Table of shear modulus, density of states near the Fermi level and bulk modulus for elemental crystals

The table below lists the shear modulus, density of states near the Fermi level and bulk modulus of 10 elemental crystals, calculated with vdW-DF-cx in SIESTA 5.4.2.

| crystal | structure | shear modulus (GPa) | DOS within 0.2 eV of the Fermi level (states/eV per atom) | bulk modulus (GPa) |
|---|---|---|---|---|
| In | bcc | 2.8 | 0.46 | 38.0 |
| Sn | P6_3/mmc | 21.5 | 0.04 | 40.6 |
| S | Pm-3m | 17.7 | 0.46 | 92.9 |
| Si | Pm-3m | 29.6 | 0.44 | 96.1 |
| Ti | fcc | 38.2 | 1.66 | 118.3 |
| Cu | fcc | 66.2 | 0.29 | 173.1 |
| Au | fcc | 38.8 | 0.28 | 189.0 |
| Co | fcc | 110.3 | 1.16 | 235.6 |
| W | bcc | 159.6 | 0.46 | 330.1 |
| Ir | fcc | 224.4 | 0.91 | 373.3 |

There is a general tendency for the bulk modulus to be higher when the shear modulus is higher. The tendency does not hold for Sn and S: Sn has the higher shear modulus of the two, 21.5 GPa against 17.7 GPa, but its bulk modulus, 40.6 GPa, is lower than that of S, 92.9 GPa. Values of the shear modulus extend from 224.4 GPa in the case of Ir to 2.8 GPa in the case of In.